Crystals of space group Pm: calculated volume per atom, minimum direct gap and formation energy

The volume per atom, minimum direct gap and formation energy given below for 8 crystals of space group Pm come from calculations with LAK in VASP.

\begin{tabular}{lrrr}
\hline
crystal & volume per atom (Å³) & minimum direct gap (eV) & formation energy (eV/atom) \\
\hline
Ga2InBN4 & 11.31 & 1.9 & -0.335 \\
ZnGa2SnN4 & 12.87 & 0.8 & -0.378 \\
Al3BAs2P2 & 19.61 & 1.4 & -0.405 \\
Al3InAs2P2 & 23.50 & 2.3 & -0.601 \\
Al3GaAs2P2 & 22.18 & 2.2 & -0.626 \\
ScGa2BN4 & 10.99 & 2.8 & -0.777 \\
AlGa2BN4 & 9.90 & 3.7 & -0.857 \\
Ti2SnPb3O9 & 13.48 & 2.7 & -2.363 \\
\hline
\end{tabular}

There is a general tendency for the minimum direct gap to be smaller where the formation energy is higher. Ga2InBN4 and ZnGa2SnN4 run against this tendency. Although the formation energy of Ga2InBN4 is higher, -0.335 eV/atom as against -0.378 eV/atom, its minimum direct gap (1.9 eV) is larger than that of ZnGa2SnN4 (0.8 eV). At one end of the range sits AlGa2BN4, whose minimum direct gap is 3.7 eV, and at the other end sits ZnGa2SnN4, with 0.8 eV.